For 12 crystals of space group P3m1, minimum direct gaps were calculated with MS2 in VASP. The table sums up what came out. We did not relax the structures in this step. That had already been done with PBE. Mean atomic mass is listed for reference only. It comes from the formula, not from the calculations. Keep in mind that these calculations cannot show whether all of these crystals can be made. Some of them exist only on paper.

```
crystal,mean atomic mass (u),minimum direct gap (eV)
BaCd2TeC,100,0.177
MgHgAsBr,95,0.267
Mg2Hg4SeS5,91,0.335
AlGaIn2N4,48,0.415
NaBiTe2,122,1.075
MgZn5Cd2Te8,100,1.156
MgZn5Cd2Se8,75,1.254
Al7InN8,26,1.484
MgZnO2,30,1.594
MgZn5Cd2S8,52,1.988
Mg3Se2S,44,3.261
Mg4SiGeO8,23,4.132
```

- Mg4SiGeO8 comes out on top for minimum direct gap with 4.132 eV, while BaCd2TeC sits at the bottom with 0.177 eV.
- Sorting by minimum direct gap mostly sorts by mean atomic mass in reverse: crystals with a larger minimum direct gap generally show a lower mean atomic mass.
- Compare NaBiTe2 with MgHgAsBr: NaBiTe2 has the larger minimum direct gap, 1.075 eV against 0.267 eV, and still its mean atomic mass is higher, 122 u against 95 u.
- In MgZn5Cd2S8 1.988 eV, MgZn5Cd2Se8 1.254 eV, MgZn5Cd2Te8 1.156 eV, where only one element changes down a group, the minimum direct gap decreases step by step.